Band gaps of crystals of space group P-1

Below you will find 8 crystals of space group P-1, together with their band gaps. These numbers were calculated using ABINIT and PBE. The mean atomic mass is included for comparison. It follows from the formula rather than from the calculations.

\begin{tabular}{lrr}
\hline
crystal & mean atomic mass (u) & band gap (eV) \\
\hline
Mg2Al2O5 & 20.29 & 3.4 \\
Li2NiW2O8 & 43.71 & 1.1 \\
Na4SnO4 & 30.52 & 2.1 \\
Rb4SnO4 & 58.29 & 2.2 \\
AlPbH2O2F3 & 36.13 & 4.5 \\
TiAl12WMo2 & 46.71 & 0.0 \\
ZrHfCoP & 89.91 & 0.0 \\
K4SnO4 & 37.68 & 2.4 \\
\hline
\end{tabular}

- The band gap and the mean atomic mass tend to move in opposite directions in this table, although not without exception.
- Compare Rb4SnO4 with Li2NiW2O8. Although Rb4SnO4 has the larger band gap of the two (2.2 eV and 1.1 eV), its mean atomic mass of 58.29 u is higher than the 43.71 u of Li2NiW2O8.
- We see this again for K4SnO4 and Na4SnO4. Here K4SnO4 has the larger band gap, 2.4 eV compared with 2.1 eV for Na4SnO4. Even so, its mean atomic mass is higher, at 37.68 u as opposed to 30.52 u.